### Properties of crystals of space group P-3m1: density of states near the Fermi level and formation energy

For 11 crystals of space group P-3m1, the density of states near the Fermi level and formation energy were calculated with LDA, using SIESTA 5.4.2, and are collected in the table. No calculation is involved in the mean atomic mass, which is fixed by the formula.

```
crystal   DOS within 0.2 eV of the Fermi level (states/eV per atom)  mean atomic mass (u)  formation energy (eV/atom)
TiMoN2                                                        0.273                    43                       −1.67
Hf2CN                                                         0.287                    96                       −1.61
CuAuSn2                                                       0.309                   124                       −0.08
NbMoN2                                                        0.374                    54                       −1.35
TaMoN2                                                        0.379                    76                       −1.32
VMoN2                                                         0.453                    44                       −1.42
AlIn2As3                                                      0.492                    80                       −0.15
TiAl                                                          0.743                    37                       −0.16
Nb2W                                                          0.843                   123                       −0.05
PdReTe4                                                       0.927                   134                        0.11
Ru3Si2                                                        1.012                    72                       −0.29
```

At the top of the range in density of states near the Fermi level stands Ru3Si2 with 1.012 states/eV per atom. At the bottom stands TiMoN2 with 0.273 states/eV per atom. In general, the density of states near the Fermi level is higher where the formation energy is higher.

One exception is given by CuAuSn2 and VMoN2, with values of formation energy of −0.08 eV/atom and −1.42 eV/atom and values of density of states near the Fermi level of 0.309 states/eV per atom and 0.453 states/eV per atom. Here the crystal with the higher formation energy, CuAuSn2, has the lower density of states near the Fermi level. Averaged over the 5 crystals that contain nitrogen, the density of states near the Fermi level is 0.353 states/eV per atom. The remaining crystals average 0.721 states/eV per atom. No monotonic trend in density of states near the Fermi level is found down the group in the series VMoN2 0.453 states/eV per atom, NbMoN2 0.374 states/eV per atom, TaMoN2 0.379 states/eV per atom, in which only one element is varied.